The table lists the substitution energy and gap between filled and empty levels of 7 germanium-doped crystals, all calculated with HSE06 in the unnamed code.

| crystal | crystal structure | defect | substitution energy (eV) | gap between filled and empty levels (eV) |
|---|---|---|---|---|
| MgCu2SiSe4 | Pmn2_1 | Ge-doped, cell of 32 atoms | 0.5 | 1.851 |
| ZnSe | wurtzite | Ge-doped, cell of 36 atoms | 2.4 | 1.442 |
| CdSiP2 | I-42d | Ge-doped, cell of 40 atoms | 2.1 | 0.520 |
| CdAg2SiS4 | Pmn2_1 | Ge-doped, cell of 32 atoms | 1.0 | 2.105 |
| Ta2O5 | C2/c | Ge-doped, cell of 28 atoms | 7.3 | 2.217 |
| Y2O3 | C2/m | Ge-doped, cell of 45 atoms | 10.1 | 1.311 |
| InBiO3 | R3c | Ge-doped, cell of 40 atoms | 0.9 | 2.022 |

Sorting the crystals by gap between filled and empty levels gives no recognizable pattern in the substitution energy. The gap between filled and empty levels spans from 0.520 eV for Ge-doped CdSiP2 to 2.217 eV for Ge-doped Ta2O5.

Energies below refer to neutral defects, with atoms added or removed by exchange with the pure elements.